### Band gap, minimum optical phonon frequency, mean nearest-neighbour distance and maximum zone-centre phonon frequency without LO shift across a set of crystals of space group C2/c

Using the unnamed code with rVV10, the band gap, minimum optical phonon frequency, mean nearest-neighbour distance and maximum zone-centre phonon frequency without LO shift were calculated for 7 crystals of space group C2/c, and the results are gathered in the table.

| crystal | band gap (eV) | min. optical phonon at Γ (cm⁻¹) | mean nearest-neighbour distance (Å) | max. phonon at Γ, no LO shift (cm⁻¹) |
|---|---|---|---|---|
| N | 7.141 | 49.91 | 1.104 | 2316.9 |
| H4C4NO | 2.367 | 65.98 | 1.125 | 3126.2 |
| H8C14N | 1.446 | 31.59 | 1.170 | 3129.4 |
| HSeC2 | 0.839 | 30.63 | 1.374 | 3139.3 |
| HgH3CSO3 | 2.696 | 28.95 | 1.403 | 3089.5 |
| ZnMoO4 | 2.540 | 63.82 | 1.855 | 847.8 |
| SnF4 | 2.738 | 107.45 | 2.080 | 501.5 |

The maximum zone-centre phonon frequency without LO shift and the band gap tend to run counter to each other, with a higher maximum zone-centre phonon frequency without LO shift generally accompanied by a smaller band gap. Not every crystal follows this pattern. Compare N and ZnMoO4, whose maximum zone-centre phonon frequency without LO shift values are 2316.9 cm⁻¹ and 847.8 cm⁻¹, respectively. Although the maximum zone-centre phonon frequency without LO shift of N is higher, its band gap (7.141 eV) is larger than that of ZnMoO4 (2.540 eV).

Taken as a group, the 4 crystals that contain carbon show a mean band gap of 1.837 eV. For the remaining crystals the mean is 4.140 eV. The band gap spans from 0.839 eV for HSeC2 up to 7.141 eV for N.